# Calculation record: formation energy and Young's modulus of crystals of space group Pm-3m

The following table holds the formation energy and Young's modulus of 8 crystals of space group Pm-3m. The values come from calculations in Quantum ESPRESSO 7.5 with LDA.

```
crystal   formation energy (eV/atom)  Young's modulus (GPa)
LaB6                           -0.57                  338.3
Sc3AlN                         -1.29                  230.4
LaSc3As4                       -1.33                  129.6
La4AsP3                        -1.55                  116.9
Ca4Se3O                        -2.15                  104.6
La4Sb3As                       -1.30                   88.8
LaSc3N                         -0.67                   86.5
Li4HI3                         -1.10                   43.4
```

The formation energy is highest for LaB6, at -0.57 eV/atom, and lowest for Ca4Se3O, at -2.15 eV/atom. The table shows no clear relation between the Young's modulus and the formation energy. Splitting the table gives 5 crystals that contain lanthanum, with a mean formation energy of -1.08 eV/atom. The other crystals average -1.51 eV/atom.